Crystals that contain selenium and their calculated volume per atom and formation energy

The table lists the volume per atom and formation energy of 12 crystals that contain selenium, calculated with MACE-MPA-0+D3(BJ) in MACE 0.3.16. Unlike the other quantities, the mean atomic mass is obtained from the formula rather than from the calculations.

| crystal | volume per atom (Å³) | mean atomic mass (u) | formation energy (eV/atom) |
|---|---|---|---|
| WMoSe4 (Pmma) | 20.60 | 99 | −0.6520 |
| Zn4Se3S (R3m) | 21.97 | 66 | −0.7247 |
| W2SeS3 (P-6m2) | 18.54 | 90 | −0.8544 |
| Al4TeSe2S (P3m1) | 25.21 | 53 | −0.5899 |
| Ga2SeS2 (Imm2) | 22.67 | 57 | −0.7079 |
| MoSeS (P-3m1) | 19.02 | 69 | −0.8294 |
| Sn2Se3S (Pm) | 24.80 | 84 | −0.4442 |
| W2SeS3 (P-3m1) | 18.48 | 90 | −0.8558 |
| Al3GaSe6 (R3) | 20.41 | 62 | −0.7258 |
| Sn3Se4S2 (P-3m1) | 24.71 | 82 | −0.4486 |
| Al2SeS (P3m1) | 23.43 | 41 | −0.7660 |
| Bi2TeSe2 (R-3m) | 30.18 | 141 | −0.3550 |

Among the entries, the largest volume per atom belongs to Bi2TeSe2, at 30.18 Å³, and the smallest to W2SeS3 (P-3m1), at 18.48 Å³. Across the table, formation energy and volume per atom tend to increase together: crystals with a higher formation energy mostly have a larger volume per atom. Comparing WMoSe4 with Al2SeS gives a counterexample. The formation energy of WMoSe4 (−0.6520 eV/atom) exceeds that of Al2SeS (−0.7660 eV/atom), while the volume per atom of WMoSe4 (20.60 Å³) is smaller than that of Al2SeS (23.43 Å³). Averaged over the 3 crystals that contain tungsten, the volume per atom is 19.21 Å³. For the remaining crystals, the mean is 23.60 Å³.